### Crystals with the wurtzite structure: mean nearest-neighbour distance and band gap

For 15 crystals with the wurtzite structure, the mean nearest-neighbour distance and band gap listed here come from calculations with r2SCAN+SOC, carried out in the unnamed code. The mean atomic mass does not come from the calculations at all but simply from the composition in the formula.

| crystal | mean atomic mass (u) | mean nearest-neighbour distance (Å) | band gap (eV) |
|---|---|---|---|
| AlN | 20.5 | 1.89 | 4.879 |
| InSb | 118.3 | 2.84 | 0.000 |
| CdSe | 95.7 | 2.65 | 0.992 |
| BN | 12.4 | 1.56 | 5.745 |
| GaSn | 94.2 | 2.62 | 0.000 |
| WN | 98.9 | 1.99 | 0.000 |
| GeC | 42.3 | 1.97 | 2.690 |
| TaN | 97.5 | 1.96 | 0.000 |
| CdS | 72.2 | 2.54 | 1.621 |
| HgSe | 139.8 | 2.67 | 0.000 |
| GeSn | 95.7 | 2.65 | 0.000 |
| ZnSe | 72.2 | 2.45 | 1.796 |
| CdTe | 120.0 | 2.84 | 0.950 |
| GaN | 41.9 | 1.95 | 2.349 |
| LaN | 76.5 | 2.44 | 1.442 |

In most cases, the crystals with the larger band gap turn out to be the ones with the lower mean atomic mass. Not every crystal follows suit. Although CdTe exceeds GaSn in band gap, with 0.950 eV against 0.000 eV, its mean atomic mass of 120.0 u is higher than that of GaSn, which is 94.2 u.